We report density, effective hole mass and formation energy of 13 crystals that contain indium, all computed with r2SCAN+D3(BJ) using VASP 6.6.1.

```
crystal       structure  density (g/cm³)  hole mass (mₑ)  formation energy (eV/atom)
Al5InP6            C222              2.9            0.36                      -0.661
In8SeS7             R3m              4.7            0.33                      -0.732
Ga3In5Se5S3          Pm              5.0            0.31                      -0.678
In2SeS             Pnma              5.0            0.30                      -0.702
AlIn3Se4             Cm              5.0            0.30                      -0.699
Ga5InSe6             Cm              5.1            0.30                      -0.668
In8Se5S3           P3m1              5.1            0.27                      -0.689
ScInTe3            P3m1              5.2            0.61                      -0.716
Ga7InTe3Se5        P3m1              5.3            0.33                      -0.534
GaIn7Se8             Cm              5.4            0.23                      -0.657
Ga2In6Te3Se5         Pm              5.4            0.22                      -0.542
InBi3S6            R-3m              6.2            0.66                      -0.548
InBi3S6             R3m              6.2            0.95                      -0.548
```

InBi3S6 (R3m) has the largest effective hole mass (0.95 mₑ), Ga2In6Te3Se5 the smallest (0.22 mₑ). The density appears unrelated to the effective hole mass within this set. A mean effective hole mass of 0.29 mₑ holds for the 9 crystals that contain selenium, compared with 0.65 mₑ for the others.